Calculated maximum zone-centre phonon frequency without LO shift and volume per atom of crystals that contain copper

Using SevenNet with SevenNet-0, I obtained the maximum zone-centre phonon frequency without LO shift and volume per atom of 16 crystals that contain copper, listed in the table below.

| crystal | structure | max. phonon at Γ, no LO shift (cm⁻¹) | volume per atom (Å³) |
|---|---|---|---|
| CuSeCN | P6_3mc | 2145.85 | 19.847 |
| LaScCu2O4 | C2/m | 669.59 | 15.631 |
| Nd2CuS4 | I4/mmm | 433.43 | 21.277 |
| KNbCuN2 | P-4m2 | 401.23 | 17.322 |
| LiCuPt | Imma | 327.99 | 15.365 |
| CoCuSbP | P3m1 | 304.07 | 15.732 |
| Al8CoCu3 | C2 | 288.03 | 14.618 |
| CuSbSeO | R3m | 274.83 | 18.756 |
| CoCuPtRu | P4mm | 274.59 | 12.870 |
| AlCu6Sn | Pmm2 | 270.90 | 13.430 |
| Ni2CuSi | Heusler | 259.59 | 11.056 |
| GaCo3Cu4 | P3m1 | 255.31 | 12.060 |
| CoCu | C2 | 253.23 | 11.432 |
| MnNi5CuPt | Pmmm | 251.28 | 11.823 |
| Fe2Co3Cu3 | P4mm | 246.74 | 11.417 |
| Cu5PdSn2 | Pm | 193.06 | 14.810 |

As a rule, though with some exceptions, I find a higher maximum zone-centre phonon frequency without LO shift for crystals whose volume per atom is larger. This does not hold for Cu5PdSn2 and Ni2CuSi. Although the volume per atom of Cu5PdSn2 is larger (14.810 Å³ compared with 11.056 Å³), its maximum zone-centre phonon frequency without LO shift of 193.06 cm⁻¹ is lower than the 259.59 cm⁻¹ of Ni2CuSi. Likewise, CuSbSeO does not follow the trend when compared with LaScCu2O4. With a volume per atom of 18.756 Å³, CuSbSeO exceeds the 15.631 Å³ of LaScCu2O4, while its maximum zone-centre phonon frequency without LO shift (274.83 cm⁻¹) is lower than the 669.59 cm⁻¹ found for LaScCu2O4. In this set, the maximum zone-centre phonon frequency without LO shift is highest for CuSeCN and lowest for Cu5PdSn2.